Below are surface energy and minimum direct gap of 13 films that contain mercury. None of the values is measured. They were computed in VASP with PBEsol.

```
crystal             crystal structure    film  surface energy (J/m²)  minimum direct gap (eV)
Zn3Hg2S5(11-20)                   R3m   3.9 Å                  0.257                     2.04
Hg2TeS(11-20)                     R3m   6.6 Å                  0.173                     0.76
CdHgTeS(11-20)                   P3m1   6.5 Å                  0.201                     1.48
KHgS(001)                        C2/m  14.2 Å                  0.174                     1.22
Mg3HgTe2S2(11-20)                P3m1   6.5 Å                  0.328                     2.06
ZnHgSe2(11-20)                   P3m1   8.3 Å                  0.195                     1.23
Cd2Hg2Te3Se(11-20)               P3m1   9.1 Å                  0.173                     1.06
Hg5TeSe4(100)                   I-4m2   8.8 Å                  0.182                     0.46
ZnHgS2(11-20)                     R3m   4.0 Å                  0.250                     1.88
Mg2ZnHgSe4(010)                    Cm   8.4 Å                  0.329                     1.81
ZnCdHgSe3(11-20)                 P3m1   6.3 Å                  0.299                     1.26
ZnCdHg4Se6(010)                    Cm   6.4 Å                  0.233                     0.99
CdHg2Te3(010)                    Imm2  13.8 Å                  0.178                     0.56
```

Compare Zn3Hg2S5(11-20) and Mg3HgTe2S2(11-20). Their minimum direct gaps are 2.04 eV and 2.06 eV, nearly equal. Their surface energies are 0.257 J/m² and 0.328 J/m², clearly apart. The minimum direct gap and the surface energy tend to rise together. Crystals with a larger minimum direct gap mostly have a higher surface energy. The trend fails for Cd2Hg2Te3Se(11-20) and Hg5TeSe4(100). By minimum direct gap, Cd2Hg2Te3Se(11-20) is ahead: 1.06 eV against 0.46 eV. By surface energy, the result is lower for Cd2Hg2Te3Se(11-20): 0.173 J/m² against 0.182 J/m². The tendency also breaks for Zn3Hg2S5(11-20) and Mg2ZnHgSe4(010). Zn3Hg2S5(11-20) leads in minimum direct gap with 2.04 eV to 1.81 eV. Its surface energy of 0.257 J/m² is nonetheless lower than the 0.329 J/m² found for Mg2ZnHgSe4(010). Split the table by whether the crystals contain zinc. The 6 that do average 0.261 J/m² in surface energy. The rest average 0.201 J/m².